# Minimum optical phonon frequency, formation energy and volume per atom for crystals that contain barium

For 8 crystals that contain barium, the minimum optical phonon frequency, formation energy and volume per atom were calculated in MACE at the MACE-MPA-0 level and are listed in the table. The column for mean atomic mass is taken from the formula of each crystal rather than calculated.

| crystal | min. optical phonon at Γ (cm⁻¹) | formation energy (eV/atom) | volume per atom (Å³) | mean atomic mass (u) |
|---|---|---|---|---|
| BaMgZrHfO6 (Pmmm) | -230.6 | -3.047 | 14.36 | 52.73 |
| BaZrAl2O6 (P2_1/m) | -216.8 | -2.986 | 14.72 | 37.85 |
| BaTiAl2O6 (I-42m) | -262.8 | -2.812 | 11.10 | 33.52 |
| Cs2Ba2Br3Cl3 (P-4m2) | -31.3 | -2.251 | 47.04 | 88.65 |
| Ba2ZnGeO5 (Pmm2) | -225.7 | -2.105 | 16.26 | 54.74 |
| Ba2LaAu3O6 (P4/mmm) | -90.7 | -1.687 | 18.21 | 91.71 |
| BaIn2SbP (P6_3mc) | 27.5 | -0.500 | 32.96 | 103.94 |
| BaEuAl8 (Cmmm) | 68.6 | -0.248 | 22.32 | 50.51 |

There is a general tendency for the minimum optical phonon frequency to be higher in crystals where the volume per atom is larger. Cs2Ba2Br3Cl3 and BaEuAl8 break the pattern. Cs2Ba2Br3Cl3 has the larger volume per atom, 47.04 Å³ to 22.32 Å³, but its minimum optical phonon frequency is lower, -31.3 cm⁻¹ to 68.6 cm⁻¹. The minimum optical phonon frequency is highest for BaEuAl8 and lowest for BaTiAl2O6, with values of 68.6 cm⁻¹ and -262.8 cm⁻¹. Phonon frequencies below zero are imaginary frequencies written with a minus sign. Any such value means this form of the structure is unstable.